Maximum gap near the Fermi level and defect formation energy for a set of point defects in crystals that contain oxygen

Below are maximum gap near the Fermi level and defect formation energy of 7 point defects in crystals that contain oxygen. They come from PBE calculations run in VASP.

```
crystal     crystal structure                                     defect  max. gap near the Fermi level (eV)  defect formation energy (eV)
LaAgO2                   R-3m        Ag-on-La antisite, cell of 28 atoms                                 1.7                         9.588
MgZnGa4O8               F-43m               Ga vacancy, cell of 27 atoms                                 2.1                         8.726
SiO2                   P6_322          Li interstitial, cell of 37 atoms                                 5.1                         1.720
Y2O3                     Ia-3                O vacancy, cell of 39 atoms                                 2.8                         6.562
ScAl2GaO6                  R3               Sc vacancy, cell of 39 atoms                                 3.8                        12.408
MgZn4Cd3O8               P3m1  O vacancy (site 5 of 8), cell of 47 atoms                                 0.4                         3.246
Ba2ScTaO6              P4/mmm               Ba vacancy, cell of 29 atoms                                 1.7                         8.053
```

The maximum gap near the Fermi level and the defect formation energy show no clear relation in this table. For the defect formation energy, the Li interstitial in SiO2 marks the low end of the table and the Sc vacancy in ScAl2GaO6 the high end. Each defect is neutral. Its energy is given for atoms exchanged with the pure elements.